Each row of the table is one of 9 point defects in crystals that contain sulfur. The defect formation energy, outward shift of the neighbours and maximum shift of a host atom are given for each. The calculations used MACE-MPA-0+D3(BJ) and were run in MACE.

<table>
<tr><th>crystal</th><th>crystal structure</th><th>defect</th><th>defect formation energy (eV)</th><th>mean outward shift of neighbours (Å)</th><th>max. shift of a host atom (Å)</th></tr>
<tr><td>ZrSnSeS3</td><td>P3m1</td><td>Zr-on-Sn antisite, cell of 24 atoms</td><td>-2.95</td><td>0.0</td><td>0.0</td></tr>
<tr><td>TaReMo2S8</td><td>Pmm2</td><td>Ta-on-Mo antisite (site 2 of 2), cell of 24 atoms</td><td>-0.65</td><td>0.0</td><td>0.2</td></tr>
<tr><td>Ga4Se3S</td><td>P3m1</td><td>Se-on-S antisite, cell of 32 atoms</td><td>0.16</td><td>0.0</td><td>0.0</td></tr>
<tr><td>WMoTeS3</td><td>Imm2</td><td>W-on-Mo antisite (site 2 of 2), cell of 24 atoms</td><td>0.17</td><td>0.0</td><td>0.1</td></tr>
<tr><td>WTeS</td><td>P-6m2</td><td>W vacancy (next to 6 Te), −1.2% biaxial strain in the (0001) plane, cell of 23 atoms</td><td>0.82</td><td>-0.1</td><td>0.2</td></tr>
<tr><td>GeS2</td><td>P4_2/nmc</td><td>Ge vacancy, cell of 23 atoms</td><td>1.38</td><td>-0.4</td><td>1.7</td></tr>
<tr><td>Zn2CdS3</td><td>P3m1</td><td>S vacancy (site 4 of 6), cell of 35 atoms</td><td>2.35</td><td>-0.3</td><td>0.5</td></tr>
<tr><td>In4TeSe2S</td><td>P3m1</td><td>In vacancy (site 3 of 4), cell of 31 atoms</td><td>2.41</td><td>-0.7</td><td>1.1</td></tr>
<tr><td>Cd5SeS4</td><td>R3m</td><td>S vacancy (site 1 of 4), cell of 29 atoms</td><td>2.83</td><td>-0.3</td><td>0.7</td></tr>
</table>

A rough rule holds in this set. A larger outward shift of the neighbours tends to come with a lower defect formation energy. Treat it as a tendency only. Here is a case that breaks the rule. The S vacancy in Cd5SeS4 has an outward shift of the neighbours of -0.3 Å, the Ge vacancy in GeS2 one of -0.4 Å. So the outward shift of the neighbours is larger for the S vacancy in Cd5SeS4. Its defect formation energy is 2.83 eV, though, and that is higher than 1.38 eV for the Ge vacancy in GeS2. In this set, the S vacancy in Cd5SeS4 has the highest defect formation energy: 2.83 eV. The Zr-on-Sn antisite in ZrSnSeS3 lies at the other end, with -2.95 eV. The defect energies refer to exchange of atoms with the pure elements. The defects themselves are neutral.